# Density of states near the Fermi level and work function of films with (100) faces

I calculated the density of states near the Fermi level and work function of 8 films with (100) faces with MS2, using GPAW, and the values are collected in the table below. All structures had been relaxed with PBE first, and I used them as they were.

```
crystal          crystal structure                    film  DOS within 0.2 eV of the Fermi level (states/eV per atom)  work function (eV)
CoNi3Si3Sn(100)                  –  8 Å, Sn at the surface                                                       0.37                 4.8
GaBi(100)                   P4/nmm                   9.3 Å                                                       0.41                 4.1
InBi(100)                   P4/nmm                  14.9 Å                                                       0.42                 4.1
CoNi3Si4(100)                    –  8 Å, Si at the surface                                                       0.43                 5.1
Al4CuPt(100)                  I422                   6.1 Å                                                       0.44                 4.5
ZrTiSi2(100)                     –  8 Å, Ti at the surface                                                       0.51                 3.7
ZrAl3(100)                  I4/mmm                   4.0 Å                                                       0.56                 4.0
BaSn(100)                     Cmcm                   8.1 Å                                                       1.09                 3.2
```

Where the work function is larger, the density of states near the Fermi level is mostly lower. An exception I noticed is CoNi3Si4(100): its work function of 5.1 eV is above the 4.1 eV of GaBi(100), but its density of states near the Fermi level, 0.43 states/eV per atom, is higher than the 0.41 states/eV per atom I get for GaBi(100).